For 10 crystals of space group P4/nmm that contain tellurium we calculated the band gap, density and mean nearest-neighbour distance with r2SCAN, using the unnamed code. The results are collected in the table below. Unlike the other columns, the mean atomic mass needs no calculation, since the formula alone determines it.

```
crystal   band gap (eV)  density (g/cm³)  mean nearest-neighbour distance (Å)  mean atomic mass (u)
CuPbTe2           0.000            7.455                                2.739                   131
LaScTe            0.000            6.130                                3.134                   104
BaCuTe2           0.000            6.092                                2.837                   114
LuTe2             0.000            8.437                                3.108                   143
TlAgTe            0.737            8.189                                3.101                   147
LaBiTe2O          0.751            6.944                                2.738                   124
NaCuTe            1.232            5.259                                2.852                    71
CsNaTe            1.765            3.560                                3.237                    94
SrCuTeF           1.846            5.976                                2.583                    74
NaLiTe            2.938            3.486                                2.917                    53
```

In most rows, a higher density is paired with a smaller band gap. Treat this as a tendency, not a rule. When TlAgTe and LaScTe are compared, the tendency is reversed: TlAgTe has the higher density, 8.189 g/cm³ against 6.130 g/cm³, yet its band gap is larger, 0.737 eV against 0.000 eV. BaCuTe2 and SrCuTeF have nearly the same density (6.092 g/cm³ and 5.976 g/cm³), but clearly different band gap: 0.000 eV against 1.846 eV. For the 3 crystals that contain sodium, the mean band gap comes to 1.978 eV. For all others it comes to 0.476 eV.